Table of maximum zone-centre phonon frequency without LO shift and lattice parameter b for crystals of space group Pmmm that contain arsenic

The table lists maximum zone-centre phonon frequency without LO shift and lattice parameter b for 6 crystals of space group Pmmm that contain arsenic, calculated with SevenNet-l3i5 in SevenNet.

```
crystal,"max. phonon at Γ, no LO shift (cm⁻¹)",b (Å)
AlCuGeAs2,267.24,3.6950
Sc2ZrAs2S2,264.13,5.3063
MgAlCuAs2,262.15,4.2574
AlCuPbAs2,261.99,4.9693
ZnAlCuAs2,260.23,3.9099
AlCuSnAs2,255.95,4.4374
```

Sc2ZrAs2S2 has the largest lattice parameter b (5.3063 Å), AlCuGeAs2 the smallest lattice parameter b (3.6950 Å). The maximum zone-centre phonon frequency without LO shift does not follow the lattice parameter b in any clear way here. The series AlCuGeAs2 3.6950 Å, AlCuSnAs2 4.4374 Å, AlCuPbAs2 4.9693 Å changes one element down a group, and the lattice parameter b grows with each step.